Band gap and effective electron mass of crystals that contain lead

The band gap and effective electron mass of 7 crystals that contain lead were calculated with PBEsol in GPAW 26.7.0, and the results are collected in the following table. The crystal structures used here had been relaxed beforehand with another method, LDA. The mean atomic mass is fixed by the formula, so it is not among the calculated results.

<table>
<tr><th>crystal</th><th>structure</th><th>band gap (eV)</th><th>mean atomic mass (u)</th><th>electron mass (mₑ)</th></tr>
<tr><td>Zr2SnPbO6</td><td>Pmm2</td><td>1.5</td><td>60.44</td><td>0.346</td></tr>
<tr><td>TiPbO4</td><td>Cmmm</td><td>0.9</td><td>53.18</td><td>0.291</td></tr>
<tr><td>SrHfTiPbO6</td><td>I-4</td><td>2.5</td><td>61.72</td><td>0.781</td></tr>
<tr><td>SiPbF6</td><td>R-3</td><td>5.6</td><td>43.66</td><td>0.850</td></tr>
<tr><td>La2SnPbO6</td><td>R3</td><td>2.6</td><td>69.97</td><td>1.707</td></tr>
<tr><td>Pb3TeSeS</td><td>P3m1</td><td>0.3</td><td>143.37</td><td>0.116</td></tr>
<tr><td>SrTi2PbO6</td><td>Fm-3m</td><td>1.9</td><td>48.65</td><td>0.583</td></tr>
</table>

Of all the crystals in the table, La2SnPbO6 has the largest effective electron mass, 1.707 mₑ, and Pb3TeSeS the smallest, 0.116 mₑ. The band gap and the effective electron mass tend to rise together: where the band gap is larger, the effective electron mass is usually larger too. SiPbF6 and La2SnPbO6 go against this tendency. SiPbF6 has the larger band gap (5.6 eV against 2.6 eV), yet its effective electron mass is smaller: 0.850 mₑ against 1.707 mₑ.